# A table of density, minimum direct gap and mean nearest-neighbour distance for crystals of space group P-3m1

The 16 crystals of space group P-3m1 in the table were treated with rev-vdW-DF2 in Quantum ESPRESSO 7.5, and their density, minimum direct gap and mean nearest-neighbour distance are given as calculated. The column of mean atomic mass is fixed by the composition and does not depend on the calculations.

| crystal | mean atomic mass (u) | density (g/cm³) | minimum direct gap (eV) | mean nearest-neighbour distance (Å) |
|---|---|---|---|---|
| WTeSe | 130 | 9.4 | 1.3 | 2.6178 |
| GeBi4Te6S | 142 | 7.3 | 0.4 | 3.0422 |
| ZrHf4Se10 | 106 | 7.0 | 1.1 | 2.6820 |
| Ga2Cd2O5 | 49 | 6.9 | 0.9 | 2.1292 |
| HfPtS4 | 84 | 6.8 | 1.3 | 2.4742 |
| Sb2Te3 | 125 | 6.2 | 0.2 | 3.0516 |
| Sc4PbTe7 | 107 | 5.8 | 0.9 | 2.9250 |
| HfSnS4 | 71 | 5.2 | 1.6 | 2.5713 |
| NiO2 | 30 | 5.1 | 1.0 | 1.8768 |
| BSbN2 | 40 | 4.7 | 2.3 | 1.8451 |
| ZrSn2S6 | 58 | 4.2 | 1.4 | 2.5850 |
| Mg2Sc2Te2S3 | 54 | 3.5 | 1.7 | 2.5570 |
| BS | 21 | 2.6 | 3.2 | 1.8261 |
| SiP | 30 | 2.4 | 1.9 | 2.2842 |
| AlBN2 | 16 | 2.2 | 2.0 | 1.6628 |
| SiH | 15 | 1.5 | 2.1 | 1.5049 |

Ordered by mean nearest-neighbour distance, the crystals fall roughly into the reverse order of minimum direct gap. Compared with NiO2, HfSnS4 has a larger mean nearest-neighbour distance (2.5713 Å against 1.8768 Å) but a larger minimum direct gap (1.6 eV against 1.0 eV), contrary to the trend.